### Computed density and volume per atom across a set of crystals of space group R-3m that contain carbon

Using VASP 6.6.1, the density and volume per atom of the 6 crystals of space group R-3m that contain carbon collected in this table were computed with PBEsol. Unlike the other columns, the mean atomic mass comes from the formula alone, not from the calculations.

\begin{tabular}{lrrr}
\hline
crystal & density (g/cm³) & mean atomic mass (u) & volume per atom (Å³) \\
\hline
Hf2C & 12.8 & 123.0 & 15.90 \\
GeCN2 & 3.6 & 28.2 & 12.95 \\
VWC2 & 11.3 & 64.7 & 9.54 \\
Zr2C & 6.4 & 64.8 & 16.79 \\
Ti2HC & 4.7 & 27.2 & 9.71 \\
Hf3C2 & 12.8 & 111.9 & 14.56 \\
\hline
\end{tabular}

There is a general tendency for the mean atomic mass to be higher where the density is higher. This does not hold for VWC2 compared with Zr2C. With a higher density, 11.3 g/cm³ versus 6.4 g/cm³, VWC2 nonetheless has a lower mean atomic mass, 64.7 u versus 64.8 u. Although its atoms are heavier, Zr2C is the less dense of the two, because they take up more room, with a volume per atom of 16.79 Å³ against 9.54 Å³ for VWC2. Density is the mean atomic mass divided by the volume per atom, and here the difference in volume outweighs the difference in mass.